The table below lists the density of states near the Fermi level, maximum atomic spin moment and degree of spin polarisation near the Fermi level of 10 crystals of three elements. All values were calculated with optB88-vdW in SIESTA. Before these calculations, the structures were relaxed with PBEsol.

```json
[
  {"crystal": "TiCrO4 (Cmmm)", "DOS within 0.2 eV of the Fermi level (states/eV per atom)": 0.27, "max. spin moment of an atom (μB)": 2.0, "degree of spin polarisation (%)": 100.0},
  {"crystal": "BaVS3 (P6_3/mmc)", "DOS within 0.2 eV of the Fermi level (states/eV per atom)": 0.71, "max. spin moment of an atom (μB)": 0.8, "degree of spin polarisation (%)": 81.3},
  {"crystal": "Fe2CoPd (Cmcm)", "DOS within 0.2 eV of the Fermi level (states/eV per atom)": 0.72, "max. spin moment of an atom (μB)": 2.7, "degree of spin polarisation (%)": 59.4},
  {"crystal": "TiFe3N (Pm-3m)", "DOS within 0.2 eV of the Fermi level (states/eV per atom)": 0.74, "max. spin moment of an atom (μB)": 0.7, "degree of spin polarisation (%)": 35.8},
  {"crystal": "Fe5Cu4Pt (P4/mmm)", "DOS within 0.2 eV of the Fermi level (states/eV per atom)": 0.77, "max. spin moment of an atom (μB)": 2.6, "degree of spin polarisation (%)": 59.6},
  {"crystal": "TiCo2Ag (Pmm2)", "DOS within 0.2 eV of the Fermi level (states/eV per atom)": 0.94, "max. spin moment of an atom (μB)": 0.8, "degree of spin polarisation (%)": 18.3},
  {"crystal": "Co3Ni2Rh (Amm2)", "DOS within 0.2 eV of the Fermi level (states/eV per atom)": 0.94, "max. spin moment of an atom (μB)": 1.7, "degree of spin polarisation (%)": 52.8},
  {"crystal": "Al2CoNi3 (P4mm)", "DOS within 0.2 eV of the Fermi level (states/eV per atom)": 1.01, "max. spin moment of an atom (μB)": 0.5, "degree of spin polarisation (%)": 33.5},
  {"crystal": "MnNiPd2 (Pmm2)", "DOS within 0.2 eV of the Fermi level (states/eV per atom)": 1.14, "max. spin moment of an atom (μB)": 3.5, "degree of spin polarisation (%)": 0.1},
  {"crystal": "NiPd2Rh (Pmm2)", "DOS within 0.2 eV of the Fermi level (states/eV per atom)": 1.67, "max. spin moment of an atom (μB)": 0.7, "degree of spin polarisation (%)": 14.8}
]
```

- Crystals with a higher density of states near the Fermi level generally had a lower degree of spin polarisation near the Fermi level.
- An exception to this tendency was Fe5Cu4Pt: its density of states near the Fermi level was higher than that of Fe2CoPd (0.77 states/eV per atom against 0.72 states/eV per atom), yet its degree of spin polarisation near the Fermi level was higher (59.6 % against 59.4 %).
- For the rest of the table the mean degree of spin polarisation near the Fermi level was 59.1 %, whereas for the 4 crystals that contain nickel it was 25.3 %.
- The degree of spin polarisation near the Fermi level ranged from 0.1 % for MnNiPd2 to 100.0 % for TiCrO4.